Using PBE in VASP, I worked out the volume per atom and density for 11 crystals that contain sodium, and these calculated values make up the table below. The mean atomic mass was not calculated but simply worked out from each formula.

```
crystal,structure,volume per atom (Å³),density (g/cm³),mean atomic mass (u)
NaRhH6,Pm-3,7.82,3.50,16
NaH,zinc blende,17.46,1.14,12
Na2Al2O,I4/mmm,18.18,2.12,23
Na2B,P4/mmm,21.59,1.46,19
NaWF3,P6/mmm,22.11,3.96,53
Na2GaCl3,P4/mmm,22.88,2.69,37
NaZr3,P6_3/mmc,23.83,5.17,74
NaAl,Pmmn,25.12,1.65,25
Na2Al,R-3m,26.79,1.51,24
BaNaMg6,Amm2,28.95,2.19,38
RbNa,P6/mmm,81.58,1.10,54
```

The volume per atom is largest for RbNa, at 81.58 Å³, and smallest for NaRhH6, at 7.82 Å³. In most cases a larger volume per atom goes with a higher mean atomic mass. Na2Al goes against this. Its volume per atom is larger than that of NaWF3 (26.79 Å³ against 22.11 Å³), yet its mean atomic mass is lower (24 u against 53 u). Likewise, BaNaMg6 has a larger volume per atom than NaZr3 (28.95 Å³ and 23.83 Å³ respectively), but the mean atomic mass of BaNaMg6 is lower, with 38 u against 74 u.